The following 16 crystals that contain copper are listed with their mean nearest-neighbour distance and density, as calculated in SevenNet with SevenNet-0. Mean atomic masses are taken from the formulas, not from the calculations.

| crystal | structure | mean nearest-neighbour distance (Å) | mean atomic mass (u) | density (g/cm³) |
|---|---|---|---|---|
| ZnCu2SnO4 | P-3m1 | 1.90 | 46.90 | 5.696 |
| ZnCdCu2F8 | I422 | 1.98 | 38.07 | 5.266 |
| Ni2CuO3 | I4/mmm | 2.09 | 38.15 | 6.822 |
| BaCuF4 | Cmc2_1 | 2.12 | 46.14 | 5.062 |
| CuInS2 | P6_3/mmc | 2.27 | 60.62 | 4.302 |
| CuSe | zinc blende | 2.38 | 71.26 | 5.675 |
| Al5Co3Cu4 | Cmm2 | 2.39 | 47.16 | 5.901 |
| Mg3Cu3P4 | P-43m | 2.41 | 38.74 | 3.650 |
| Cu2IBr | P3m1 | 2.52 | 83.47 | 5.426 |
| Zn4CoCuHg4 | Cmm2 | 2.53 | 118.64 | 9.430 |
| AlCu | Pmma | 2.56 | 45.26 | 5.645 |
| TiCu | P4/nmm | 2.60 | 55.71 | 6.431 |
| Zn2AlCuTe4 | I-4 | 2.62 | 91.46 | 5.281 |
| Zr2Cu3Ag | P3m1 | 2.75 | 80.16 | 7.653 |
| LuInCu2 | Heusler | 2.84 | 104.22 | 9.822 |
| CuAu2Sn | Heusler | 2.88 | 144.05 | 13.040 |

As a tendency, mean nearest-neighbour distance is larger in crystals whose mean atomic mass is higher. Against the tendency: mean atomic mass 60.62 u for CuInS2 and 45.26 u for AlCu, mean nearest-neighbour distance 2.27 Å and 2.56 Å. The mean nearest-neighbour distance of CuInS2 is thus smaller despite its higher mean atomic mass.

Likewise, Zn4CoCuHg4 has a higher mean atomic mass than Zr2Cu3Ag (118.64 u against 80.16 u) and still a smaller mean nearest-neighbour distance (2.53 Å against 2.75 Å). The mean atomic mass of ZnCu2SnO4 (46.90 u) is close to that of Al5Co3Cu4 (47.16 u). Their mean nearest-neighbour distances differ clearly: 1.90 Å against 2.39 Å. Mean nearest-neighbour distance: maximum 2.88 Å (CuAu2Sn), minimum 1.90 Å (ZnCu2SnO4).